**Maximum atomic spin moment and gap between filled and empty levels across point defects in crystals that contain oxygen**

For 7 point defects in crystals that contain oxygen, the maximum atomic spin moment and gap between filled and empty levels were calculated with LDA using VASP, and the results are collected below. All calculations start from structures that had already been relaxed with HSE06.

| crystal | crystal structure | defect | max. spin moment of an atom (μB) | gap between filled and empty levels (eV) |
|---|---|---|---|---|
| NbInO4 | P2/c | P-doped, cell of 24 atoms | 0.316 | 0.443 |
| Na3InP2O8 | C2/m | Sn-doped, cell of 56 atoms | 0.499 | 0.279 |
| Ta2O5 | C2/c | Ir-doped, cell of 28 atoms | 0.935 | 0.061 |
| Ca2PtO4 | Pbam | F-doped, cell of 28 atoms | 0.520 | 0.035 |
| ScTaO4 | P2/c | 25% Ir | 1.036 | 0.000 |
| TiO2 | I4_1/amd | Y-doped, cell of 54 atoms | 0.150 | 0.000 |
| AlWO4 | C2/m | Br-doped, cell of 36 atoms | 0.274 | 0.000 |

No clear link between the gap between filled and empty levels and the maximum atomic spin moment shows up in these results.